Point defects in crystals that contain copper: maximum atomic spin moment and gap between filled and empty levels

In the following table I have gathered the maximum atomic spin moment and gap between filled and empty levels of 6 point defects in crystals that contain copper, which were obtained from B3LYP calculations carried out in VASP. These calculations start from crystal structures which had been relaxed with PBEsol beforehand.

```
crystal    crystal structure                                                                         defect  max. spin moment of an atom (μB)  gap between filled and empty levels (eV)
CsCuO2                  Cmcm                                                                       12.5% Zn                             0.225                                       2.3
CrCuS2                   R3m     S-on-Cu antisite, +3% biaxial strain in the (0001) plane, cell of 28 atoms                             3.048                                       1.3
AlInCu2O4              P-3m1                                            Cu-on-In antisite, cell of 32 atoms                             0.876                                       1.0
AlGaCu2O4              P-3m1  Cu-on-Al antisite, −1.2% biaxial strain in the (0001) plane, cell of 32 atoms                             0.908                                       1.0
GaInCu2O4              P-3m1                                                   Ga vacancy, cell of 31 atoms                             0.248                                       0.0
AlCuSi2O6               C2/c                                                     Hg-doped, cell of 40 atoms                             0.418                                       0.0
```

Comparing the maximum atomic spin moment with the gap between filled and empty levels, no clear relation between the two can be seen for these crystals.